Calculated minimum direct gaps of crystals that contain zinc

The calculations used PBE+D3(BJ) as implemented in CP2K 2026.2. They were carried out for 13 crystals that contain zinc. The table gives the resulting minimum direct gaps. The calculations used structures relaxed earlier with PBEsol. The mean atomic mass was taken from the formula. The calculations do not affect it.

```
crystal	minimum direct gap (eV)	mean atomic mass (u)
Mg3ZnO4 (P4/mmm)	3.604	25
ZnSe2O5 (C2/c)	3.211	38
ZnCd7Se8 (P3m1)	0.651	93
ZnGeN2 (P2_1/c)	1.723	42
ZnCd7Te8 (P3m1)	0.713	117
CdZnS2 (Pm)	1.380	60
Mg2ZnCdO4 (R-3m)	1.792	36
K3ZnH5 (I4/mcm)	3.773	21
Zn2SeS (R3m)	1.516	60
Zn3Cd2HgS6 (P3m1)	0.766	68
Zn7CdTe2S6 (P3m1)	0.154	64
ZnCd7S8 (P3m1)	1.232	69
MgZnSnO4 (Imma)	1.469	39
```

The largest minimum direct gap in the table belongs to K3ZnH5, with 3.773 eV. The smallest belongs to Zn7CdTe2S6, with 0.154 eV. In most pairs of crystals, the one with the higher mean atomic mass has the smaller minimum direct gap. An exception appears with ZnCd7Te8 and Zn7CdTe2S6. With 117 u, ZnCd7Te8 has the higher mean atomic mass, while Zn7CdTe2S6 has 64 u. The minimum direct gap of ZnCd7Te8, 0.713 eV, is larger than the 0.154 eV of Zn7CdTe2S6. Down the group, the minimum direct gap neither rises nor falls all the way: ZnCd7S8 1.232 eV, ZnCd7Se8 0.651 eV, ZnCd7Te8 0.713 eV. Taken together, the 7 crystals that contain cadmium average 0.955 eV in minimum direct gap. The remaining crystals average 2.549 eV.